**Surface energy and mean nearest-neighbour distance across films with (11-20) faces that contain copper**

The surface energy and mean nearest-neighbour distance in this table came from PET-OMAD-S calculations run in UPET 0.3.1, one for each of the 20 films with (11-20) faces that contain copper.

```json
[
  {"crystal": "Al3CuPt(11-20)", "crystal structure": "P3m1", "film": "6.3 Å", "surface energy (J/m²)": 1.303, "mean nearest-neighbour distance (Å)": 2.487},
  {"crystal": "CuAu2Sn3(11-20)", "crystal structure": "R-3c", "film": "3.7 Å", "surface energy (J/m²)": 0.601, "mean nearest-neighbour distance (Å)": 2.624},
  {"crystal": "CuAuSnBi(11-20)", "crystal structure": "P3m1", "film": "6.5 Å", "surface energy (J/m²)": 0.693, "mean nearest-neighbour distance (Å)": 2.659},
  {"crystal": "ZnCuSe2(11-20)", "crystal structure": "R3m", "film": "7.8 Å", "surface energy (J/m²)": 0.436, "mean nearest-neighbour distance (Å)": 2.330},
  {"crystal": "Cu2Ag(11-20)", "crystal structure": "P-3m1", "film": "5.4 Å", "surface energy (J/m²)": 1.465, "mean nearest-neighbour distance (Å)": 2.462},
  {"crystal": "SrMgCuSb2(11-20)", "crystal structure": "P3m1", "film": "6.7 Å", "surface energy (J/m²)": 0.462, "mean nearest-neighbour distance (Å)": 2.732},
  {"crystal": "Al7Cu(11-20)", "crystal structure": "R-3m", "film": "5.7 Å", "surface energy (J/m²)": 1.091, "mean nearest-neighbour distance (Å)": 2.657},
  {"crystal": "CuAg(11-20)", "crystal structure": "R-3m", "film": "5.5 Å", "surface energy (J/m²)": 1.364, "mean nearest-neighbour distance (Å)": 2.531},
  {"crystal": "Cu2AgSn(11-20)", "crystal structure": "P-6m2", "film": "4.1 Å", "surface energy (J/m²)": 0.989, "mean nearest-neighbour distance (Å)": 2.500},
  {"crystal": "CuAuSn2(11-20)", "crystal structure": "P-3m1", "film": "8.5 Å", "surface energy (J/m²)": 0.860, "mean nearest-neighbour distance (Å)": 2.637},
  {"crystal": "SrCuSb(11-20)", "crystal structure": "P6_3/mmc", "film": "4.5 Å", "surface energy (J/m²)": 0.801, "mean nearest-neighbour distance (Å)": 2.660},
  {"crystal": "BaCuP(11-20)", "crystal structure": "P6_3/mmc", "film": "4.2 Å", "surface energy (J/m²)": 0.692, "mean nearest-neighbour distance (Å)": 2.482},
  {"crystal": "LuCuS2(11-20)", "crystal structure": "P3m1", "film": "3.8 Å", "surface energy (J/m²)": 0.567, "mean nearest-neighbour distance (Å)": 2.293},
  {"crystal": "GaCuO2(11-20)", "crystal structure": "P6_3/mmc", "film": "7.6 Å", "surface energy (J/m²)": 1.074, "mean nearest-neighbour distance (Å)": 1.854},
  {"crystal": "CuIr(11-20)", "crystal structure": "WC type", "film": "8.0 Å", "surface energy (J/m²)": 2.477, "mean nearest-neighbour distance (Å)": 2.517},
  {"crystal": "CuRu3(11-20)", "crystal structure": "P-6m2", "film": "6.8 Å", "surface energy (J/m²)": 3.072, "mean nearest-neighbour distance (Å)": 2.516},
  {"crystal": "CuScO2(11-20)", "crystal structure": "P6_3/mmc", "film": "6.5 Å", "surface energy (J/m²)": 1.032, "mean nearest-neighbour distance (Å)": 1.854},
  {"crystal": "MgCu3(11-20)", "crystal structure": "R-3m", "film": "4.1 Å", "surface energy (J/m²)": 1.289, "mean nearest-neighbour distance (Å)": 2.467},
  {"crystal": "InCuSeS(11-20)", "crystal structure": "P3m1", "film": "8.0 Å", "surface energy (J/m²)": 0.295, "mean nearest-neighbour distance (Å)": 2.356},
  {"crystal": "GaCuSeS(11-20)", "crystal structure": "P3m1", "film": "7.9 Å", "surface energy (J/m²)": 0.179, "mean nearest-neighbour distance (Å)": 2.293}
]
```

The surface energies and mean nearest-neighbour distances in the table did not line up in any clear way. For Al7Cu(11-20) and GaCuO2(11-20) the surface energy was practically the same (1.091 J/m² and 1.074 J/m²), while the mean nearest-neighbour distance was not, with 2.657 Å for Al7Cu(11-20) and 1.854 Å for GaCuO2(11-20).